This page collects the ionisation energy and mean nearest-neighbour distance of 10 films that contain cadmium, as calculated with PBE in VASP.

```json
[
  {"crystal": "CdTe(110)", "crystal structure": "zinc blende", "film": "11.7 Å", "ionisation energy (eV)": 5.27, "mean nearest-neighbour distance (Å)": 2.83},
  {"crystal": "Cd3Hg3Te2Se4(11-20)", "crystal structure": "–", "film": "7 Å, Se at the surface", "ionisation energy (eV)": 5.45, "mean nearest-neighbour distance (Å)": 2.72},
  {"crystal": "Cd2TeSe(11-20)", "crystal structure": "P3m1", "film": "9.1 Å", "ionisation energy (eV)": 5.59, "mean nearest-neighbour distance (Å)": 2.69},
  {"crystal": "CdHgSeS(11-20)", "crystal structure": "R3m", "film": "4.3 Å", "ionisation energy (eV)": 5.69, "mean nearest-neighbour distance (Å)": 2.53},
  {"crystal": "CdS(110)", "crystal structure": "zinc blende", "film": "12.6 Å", "ionisation energy (eV)": 6.00, "mean nearest-neighbour distance (Å)": 2.52},
  {"crystal": "MgCdS2(11-20)", "crystal structure": "R-3m", "film": "7.6 Å", "ionisation energy (eV)": 5.28, "mean nearest-neighbour distance (Å)": 2.49},
  {"crystal": "MgCd2SeS2(11-20)", "crystal structure": "P3m1", "film": "4.2 Å", "ionisation energy (eV)": 6.16, "mean nearest-neighbour distance (Å)": 2.46},
  {"crystal": "ZnCdSeS(11-20)", "crystal structure": "P3m1", "film": "8.2 Å", "ionisation energy (eV)": 5.99, "mean nearest-neighbour distance (Å)": 2.40},
  {"crystal": "CdF2(111)", "crystal structure": "fluorite", "film": "15.9 Å", "ionisation energy (eV)": 8.26, "mean nearest-neighbour distance (Å)": 2.38},
  {"crystal": "HfCdO3(001)", "crystal structure": "C2/m", "film": "7.1 Å", "ionisation energy (eV)": 6.19, "mean nearest-neighbour distance (Å)": 2.05}
]
```

Broadly speaking, crystals whose mean nearest-neighbour distance is larger mostly have a lower ionisation energy. One exception is Cd2TeSe(11-20) against MgCdS2(11-20): Cd2TeSe(11-20) has the larger mean nearest-neighbour distance (2.69 Å against 2.49 Å), yet its ionisation energy is higher, at 5.59 eV compared with 5.28 eV. Averaged over the 3 entries that contain tellurium, the ionisation energy comes to 5.44 eV, against 6.22 eV for the remaining crystals. Of all the entries, CdF2(111) comes out with the highest ionisation energy (8.26 eV) and CdTe(110) with the lowest ionisation energy (5.27 eV). The mean nearest-neighbour distance of ZnCdSeS(11-20) and of CdF2(111) is nearly identical, at 2.40 Å and 2.38 Å, yet the ionisation energy is 5.99 eV for ZnCdSeS(11-20) and 8.26 eV for CdF2(111).